**Computed band gap and mean nearest-neighbour distance of crystals of space group R-3m**

For 8 crystals of space group R-3m, I calculated the band gap and mean nearest-neighbour distance with rev-vdW-DF2 in VASP 6.6.1, and the results are in the table below.

```
crystal   band gap (eV)  mean nearest-neighbour distance (Å)
BS                  2.0                               1.8250
BSe                 1.8                               1.8923
Sc2TeSe2            0.9                               2.7005
InCd                0.0                               3.2195
NaSn2As2            0.0                               2.7876
BTe                 1.3                               1.9935
In2GeTe4            0.0                               2.9316
Se                  0.0                               2.1935
```

There is a tendency for a larger band gap to come with a smaller mean nearest-neighbour distance. Against this, Sc2TeSe2 has a larger band gap than Se (0.9 eV against 0.0 eV), while its mean nearest-neighbour distance is larger: 2.7005 Å against 2.1935 Å.